For 13 crystals of three elements, the shear modulus, minimum optical phonon frequency and elastic constant C33 were calculated with PBEsol using the unnamed code, and the results are collected in the following table.

<table>
<tr><th>crystal</th><th>structure</th><th>shear modulus (GPa)</th><th>min. optical phonon at Γ (cm⁻¹)</th><th>C33 (GPa)</th></tr>
<tr><td>In2SnTe</td><td>I-42d</td><td>15.54</td><td>32</td><td>50.5</td></tr>
<tr><td>Cd2SeS</td><td>P4/mmm</td><td>34.50</td><td>41</td><td>133.2</td></tr>
<tr><td>Zr4AgAu</td><td>P4/mmm</td><td>43.45</td><td>67</td><td>149.7</td></tr>
<tr><td>NiCu2Ag</td><td>P4mm</td><td>46.17</td><td>116</td><td>172.8</td></tr>
<tr><td>ZrMoN2</td><td>P-3m1</td><td>192.63</td><td>179</td><td>713.6</td></tr>
<tr><td>TiTaGe2</td><td>P4mm</td><td>83.85</td><td>124</td><td>360.3</td></tr>
<tr><td>Cs5RbI6</td><td>P-3m1</td><td>4.55</td><td>18</td><td>13.2</td></tr>
<tr><td>Zr3Si3N8</td><td>P-6</td><td>30.04</td><td>-157</td><td>293.6</td></tr>
<tr><td>TaNb3N4</td><td>P-6m2</td><td>214.55</td><td>111</td><td>661.5</td></tr>
<tr><td>Ta2Al3Ni</td><td>R-3m</td><td>127.10</td><td>124</td><td>372.9</td></tr>
<tr><td>CuIr2W</td><td>P4/mmm</td><td>140.43</td><td>106</td><td>366.8</td></tr>
<tr><td>TiNbRu2</td><td>P4/mmm</td><td>91.72</td><td>142</td><td>341.0</td></tr>
<tr><td>Al2RhIr</td><td>P3m1</td><td>64.44</td><td>65</td><td>392.2</td></tr>
</table>

At one end of the range lies ZrMoN2, with a minimum optical phonon frequency of 179 cm⁻¹. At the other lies Zr3Si3N8, with -157 cm⁻¹. In most cases, a crystal with a higher shear modulus also has a higher minimum optical phonon frequency. Compared with TiNbRu2, TaNb3N4 has the higher shear modulus (214.55 GPa against 91.72 GPa). Even so, its minimum optical phonon frequency is lower: 111 cm⁻¹ against 142 cm⁻¹.

Imaginary phonon frequencies appear in the table with a negative sign. Their presence indicates that the structure, as given, is not a stable form.